For 8 crystals that contain lithium the calculated band gap on the k-point mesh and maximum atomic spin moment are given below. The calculations used r2SCAN and were run in VASP. These calculations start from structures relaxed earlier with PBE+U. A gap below 0.1 eV counts as zero.

\begin{tabular}{lrr}
\hline
crystal & gap on the k-point mesh (eV) & max. spin moment of an atom (μB) \\
\hline
LiFeNi2O4 (P-42\_1m) & 0.17 & 2.76 \\
Li5V8O16 (P-1) & 0.33 & 1.74 \\
LiVCdF6 (P-31c) & 1.14 & 1.85 \\
LiCrGe3O8 (Pc) & 1.75 & 2.83 \\
Li4Mn3O8 (R-3m) & 1.79 & 2.90 \\
K2LiCr3F12 (R-3m) & 2.35 & 2.86 \\
LiMnInF6 (P321) & 2.38 & 4.64 \\
LiYCo2F8 (I422) & 2.46 & 2.77 \\
\hline
\end{tabular}

On the whole, the maximum atomic spin moment rises with the band gap on the k-point mesh: where the band gap on the k-point mesh is larger, the maximum atomic spin moment is mostly larger too. Compare LiYCo2F8 and Li4Mn3O8: band gap on the k-point mesh 2.46 eV and 1.79 eV, maximum atomic spin moment 2.77 μB and 2.90 μB. Here the crystal with the larger band gap on the k-point mesh has the smaller maximum atomic spin moment, against the trend. The largest band gap on the k-point mesh in the table belongs to LiYCo2F8 (2.46 eV), the smallest to LiFeNi2O4 (0.17 eV).